Here are 10 crystals of three elements together with their density and volume per atom. These values are calculated, not measured: the method is PBEsol, and the program is VASP. One column is different: the mean atomic mass is simply taken from the formula of each crystal.

| crystal | structure | density (g/cm³) | mean atomic mass (u) | volume per atom (Å³) |
|---|---|---|---|---|
| Ga2In3Sb5 | Cm | 5.650 | 109.3 | 32.11 |
| In3Sb2As | P-3m1 | 7.097 | 110.5 | 25.85 |
| Mg3WS6 | Fm-3m | 3.545 | 44.9 | 21.04 |
| Lu3Si2F | P-4m2 | 7.926 | 100.0 | 20.95 |
| Na4H3Cl | Pm-3m | 1.575 | 16.3 | 17.19 |
| Fe2TeSe | Pmmn | 8.282 | 79.6 | 15.95 |
| Ti2FeRu | P4/mmm | 7.890 | 63.2 | 13.29 |
| Al2NiRh | P4/mmm | 7.173 | 53.9 | 12.48 |
| ErTaC2 | R-3m | 12.436 | 93.1 | 12.43 |
| Zr2Mo3N5 | P-6m2 | 8.378 | 54.0 | 10.71 |

- Now compare density with volume per atom. On the whole, the crystals with a higher density are the ones whose volume per atom is smaller.
- Compare In3Sb2As and Na4H3Cl. In3Sb2As has the higher density, 7.097 g/cm³ against 1.575 g/cm³. But its volume per atom, 25.85 Å³, is larger than the 17.19 Å³ of Na4H3Cl.
- Why is In3Sb2As denser than Na4H3Cl when its volume per atom is larger? Its mean atomic mass of 110.5 u is enough higher than the 16.3 u of Na4H3Cl to outweigh the extra volume.
- Lu3Si2F and Al2NiRh also go against the tendency. The density of Lu3Si2F is higher (7.926 g/cm³ versus 7.173 g/cm³), and still the volume per atom of Lu3Si2F, at 20.95 Å³, is larger than that of Al2NiRh, at 12.48 Å³.
- With a mean atomic mass of 100.0 u against 53.9 u for Al2NiRh, the heavier atoms of Lu3Si2F make it the denser crystal, even though each atom has more room.
- Of all the crystals listed, ErTaC2 has the highest density, 12.436 g/cm³, while Na4H3Cl has the lowest, 1.575 g/cm³.